**Results for crystals of two elements: density of states near the Fermi level and maximum zone-centre phonon frequency without LO shift**

The table below contains 14 crystals of two elements, together with their density of states near the Fermi level and maximum zone-centre phonon frequency without LO shift as calculated in the unnamed code with r2SCAN.

```
crystal              DOS within 0.2 eV of the Fermi level (states/eV per atom)  max. phonon at Γ, no LO shift (cm⁻¹)
MnHg (CsCl type)                                                          0.42                                137.38
Hf2Cu (I4/mmm)                                                            0.46                                162.96
Zr3Sn (Fm-3m)                                                             1.50                                179.64
Nb2W (P-3m1)                                                              0.92                                215.16
AgMo3 (Cu3Au type)                                                        0.55                                236.63
Nb3Sb (Pm-3n)                                                             0.54                                240.36
MgCu2 (cubic Laves)                                                       0.40                                307.27
HfMo2 (cubic Laves)                                                       0.48                                334.11
AlW3 (Pm-3n)                                                              0.39                                356.39
ThN (rock salt)                                                           0.47                                356.92
Al3Pt (Cu3Au type)                                                        0.42                                359.15
NbAl3 (I4/mmm)                                                            0.11                                365.81
SrSi2 (R-3m)                                                              0.17                                403.27
Si7C (R3m)                                                                0.04                                737.55
```

The density of states near the Fermi level is highest for Zr3Sn, at 1.50 states/eV per atom, and lowest for Si7C, at 0.04 states/eV per atom. The table shows a tendency for the density of states near the Fermi level to be lower in crystals whose maximum zone-centre phonon frequency without LO shift is higher. The tendency does not hold for every pair. For Nb3Sb, the maximum zone-centre phonon frequency without LO shift is higher than for MnHg (240.36 cm⁻¹ and 137.38 cm⁻¹), but the density of states near the Fermi level is higher (0.54 states/eV per atom and 0.42 states/eV per atom).